This section reports calculated band gap and volume per atom for 6 crystals of space group Fddd. All values come from PBE+D3(BJ) calculations carried out in VASP 6.6.1.

```
crystal  band gap (eV)  volume per atom (Å³)
Na2SO4            5.21                  12.5
LiH2N             3.56                   7.4
Ag2SO4            1.19                  13.8
CuTeBr            0.79                  26.2
Ag2TeO4           0.00                  15.5
LiAuO             0.52                  12.6
```

The band gap and the volume per atom broadly move in opposite directions: entries whose band gap is larger mostly have a volume per atom that is smaller. One departure from the trend involves Na2SO4 and LiH2N. The band gap is 5.21 eV for Na2SO4 and 3.56 eV for LiH2N, whereas the volume per atom is 12.5 Å³ and 7.4 Å³ respectively, so the volume per atom of Na2SO4 is larger despite its larger band gap. At 26.2 Å³, the volume per atom of CuTeBr exceeds that of every other entry, and at 7.4 Å³, the volume per atom of LiH2N is below all the rest.